Computed values: heat capacity at 300 K, entropy at 298 K, linear thermal expansion coefficient at 300 K and density of crystals of space group Cm that contain tellurium

This table holds calculated heat capacity at 300 K, entropy at 298 K, linear thermal expansion coefficient at 300 K and density for 9 crystals of space group Cm that contain tellurium. The method was PET-OMAD-S, run in UPET.

\begin{tabular}{lrrrr}
\hline
crystal & isobaric heat capacity at 300 K (J/(K·mol of atoms)) & entropy at 298 K (J/(K·mol of atoms)) & linear thermal expansion at 300 K (×10⁻⁶/K) & density (g/cm³) \\
\hline
Mg4Te3Se & 23 & 38.2 & 5.87 & 3.7 \\
Mg3CdTe4 & 24 & 41.6 & 3.07 & 4.3 \\
MgCd3Te4 & 24 & 45.8 & 4.20 & 5.3 \\
Cd2TeS & 24 & 42.6 & 4.61 & 5.5 \\
Cd4TeSe3 & 24 & 44.7 & 4.30 & 5.7 \\
Cd2TeSe & 24 & 45.9 & 4.23 & 5.8 \\
Cd4Te3Se & 24 & 47.0 & 4.53 & 5.8 \\
Tl2Bi2Te3Se & 25 & 54.9 & 20.69 & 8.3 \\
Tl2Bi2TeSe3 & 25 & 52.7 & 22.30 & 8.3 \\
\hline
\end{tabular}

Crystals with a higher density tend to have a higher entropy at 298 K as well. The rule is not strict. Cd2TeS and MgCd3Te4 break the pattern. With 5.5 g/cm³ against 5.3 g/cm³, Cd2TeS has the higher density. Its entropy at 298 K of 42.6 J/(K·mol of atoms) is lower than the 45.8 J/(K·mol of atoms) of MgCd3Te4.